Log entry, films with (010) faces: electron affinity, band gap and ionisation energy

We ran PBE calculations in VASP on 8 films with (010) faces and collected their electron affinity, band gap and ionisation energy in the table below. We did not relax the structures again here. They come from an earlier relaxation with PBEsol.

```
crystal          crystal structure             film  electron affinity (eV)  band gap (eV)  ionisation energy (eV)
CaF2(010)                     Pnma            5.3 Å                   1.572          6.866                     8.4
Ta2O5(010)                    Cmmm           19.5 Å                   4.603          0.969                     5.6
SiGe(010)                       Cm  3.9 Å, H-capped                   2.956          2.032                     5.0
SnPb4Se5(010)                 R-3m            4.3 Å                   3.261          1.336                     4.6
ScGe2SbTe5(010)                 Cm            8.9 Å                   4.332          0.263                     4.6
AlBPN(010)                      Cm            7.7 Å                   4.084          0.403                     4.5
LiAuTe4(010)                  P2/c            8.8 Å                   3.575          0.666                     4.2
HfO2(010)                   P2_1/c            5.2 Å                   1.980          1.885                     3.9
```

- Of all the entries, CaF2(010) has the largest band gap, at 6.866 eV, and ScGe2SbTe5(010) has the smallest, at 0.263 eV.
- Where the band gap is larger, the electron affinity is usually smaller.
- Take Ta2O5(010) (band gap 0.969 eV, electron affinity 4.603 eV) and AlBPN(010) (band gap 0.403 eV, electron affinity 4.084 eV). The first has the larger band gap, but its electron affinity is larger, which goes against the trend.